## A table of formation energy and density for crystals that contain selenium

Here we look at 9 crystals that contain selenium. Their formation energy and density, as listed below, are results of calculations with PET-OMat-S+D3(BJ), performed in UPET 0.3.1. The mean atomic mass given in the table is not a result of the calculations. It follows directly from the chemical formula.

| crystal | structure | formation energy (eV/atom) | density (g/cm³) | mean atomic mass (u) |
|---|---|---|---|---|
| Mo2SeS3 | Pm | -0.93 | 5.64 | 61.2 |
| SrAlGaSe4 | P4/nbm | -1.15 | 4.54 | 71.5 |
| Ga8TeSe6S | Cm | -0.53 | 4.99 | 74.5 |
| CsKSe3 | Cm | -0.82 | 4.02 | 81.8 |
| Cd2SeS | Pmc2_1 | -0.62 | 5.18 | 84.0 |
| Cs2Cd3SeN2 | P6/mmm | 0.17 | 4.09 | 88.8 |
| W2SeS3 | Cm | -0.85 | 8.25 | 90.5 |
| BiSb5Te6Se3 | Cm | -0.22 | 6.64 | 121.4 |
| BiSbTe2Se | Cm | -0.22 | 7.04 | 133.0 |

When we compare formation energy and mean atomic mass, we find that the two tend to rise together: a higher formation energy mostly goes with a higher mean atomic mass. Not every crystal fits this picture. For Ga8TeSe6S the formation energy is -0.53 eV/atom, which is higher than the -0.85 eV/atom of W2SeS3, but for W2SeS3 the mean atomic mass is 90.5 u, and that of Ga8TeSe6S, 74.5 u, is lower. Of the crystals in the table, Cs2Cd3SeN2 has the highest formation energy, 0.17 eV/atom, and SrAlGaSe4 has the lowest, -1.15 eV/atom. The 3 crystals that contain tellurium have a mean formation energy of -0.32 eV/atom, while the others have a mean of -0.70 eV/atom.